Table of effective electron mass and formation energy for crystals of four elements

The workflow computed effective electron mass and formation energy for 13 crystals of four elements. It used PBE as the method and GPAW as the program. The results are collected in the following table.

```
crystal,structure,electron mass (mₑ),formation energy (eV/atom)
Cd4TeSeS2,Pm,0.07,-0.57
CsSnPbF5,Fmmm,0.66,-2.38
Si2GeSnO8,Amm2,0.29,-1.94
CaZnCr4S8,F-43m,0.54,-0.89
Cs4LiAgBi2,Amm2,0.17,-0.39
BaSn3Pb2O9,P4/mmm,0.21,-1.61
YMg4NbO8,I-4,0.58,-2.69
ZrHfSnO6,P3m1,0.69,-2.71
CsTlAs2F12,P-1,1.05,-2.26
Ge2Sn2Te3Se,Cm,0.22,-0.21
RbLuTeSe,Pmm2,0.40,-1.26
ZrTi2Pb3O9,P4mm,0.97,-2.34
Al12SbAsP10,Amm2,0.31,-0.56
```

As a rule, the formation energy is lower in crystals whose effective electron mass is larger. The tendency does not hold for every pair. For CaZnCr4S8, the effective electron mass is larger than for Si2GeSnO8 (0.54 mₑ and 0.29 mₑ), but the formation energy is higher (-0.89 eV/atom and -1.94 eV/atom). Consider the 3 crystals that contain selenium. Their effective electron mass averages 0.23 mₑ. The remaining crystals average 0.55 mₑ. For CsTlAs2F12, the effective electron mass is 1.05 mₑ. No other crystal in the table reaches this value. At the other end, Cd4TeSeS2 has the smallest effective electron mass, 0.07 mₑ.